### The lattice parameter a and density of crystals of the CdI2 type

The table below lists the lattice parameter a and density of 9 crystals of the CdI2 type, which we calculate with rVV10 in VASP. The mean atomic mass in the table is not a result of the calculations but follows from the formula.

| crystal | a (Å) | mean atomic mass (u) | density (g/cm³) |
|---|---|---|---|
| HfTe2 | 4.02 | 144.56 | 7.6 |
| CdI2 | 4.32 | 122.07 | 5.5 |
| PdTe2 | 4.14 | 120.54 | 7.6 |
| RhTe2 | 4.00 | 119.37 | 7.7 |
| PtSe2 | 3.83 | 117.67 | 8.9 |
| HfSe2 | 3.80 | 112.14 | 7.2 |
| CrTe2 | 3.88 | 102.40 | 6.3 |
| VTe2 | 3.76 | 102.05 | 6.3 |
| TiTe2 | 3.83 | 101.02 | 6.0 |

In most cases, a crystal with a higher mean atomic mass also has a larger lattice parameter a. An exception is PtSe2: its mean atomic mass of 117.67 u is higher than that of CrTe2 (102.40 u), while its lattice parameter a of 3.83 Å is smaller than that of CrTe2 (3.88 Å). The lattice parameter a ranges from 3.76 Å for VTe2 to 4.32 Å for CdI2.